**Crystals that contain arsenic: effective electron mass, minimum optical phonon frequency and density**

The table below lists effective electron mass, minimum optical phonon frequency and density for 8 crystals that contain arsenic. All values were calculated with PBEsol+D3 in SIESTA.

| crystal | electron mass (mₑ) | min. optical phonon at Γ (cm⁻¹) | density (g/cm³) |
|---|---|---|---|
| Ca2AsCl (R-3m) | 0.419 | 107 | 3.164 |
| Ca2AsBr (R-3m) | 0.405 | 83 | 3.685 |
| LiZnAs (half-Heusler) | 0.062 | 198 | 4.950 |
| In3AsP2 (Imm2) | 0.029 | 53 | 5.065 |
| AlInAs2 (R3m) | 0.053 | 51 | 4.765 |
| AlTlAsP (R3m) | 0.032 | 45 | 5.660 |
| Ga3AlAs4 (I-42m) | 0.054 | 74 | 4.871 |
| Al3SbAsP (P3m1) | 0.329 | 52 | 3.556 |

The trend is negative. Crystals whose effective electron mass is larger usually show a lower density. The trend fails for LiZnAs and AlInAs2. Of the two, LiZnAs has the larger effective electron mass, at 0.062 mₑ against 0.053 mₑ. Yet its density of 4.950 g/cm³ is higher than the 4.765 g/cm³ of AlInAs2. The density ranges from 3.164 g/cm³ for Ca2AsCl to 5.660 g/cm³ for AlTlAsP.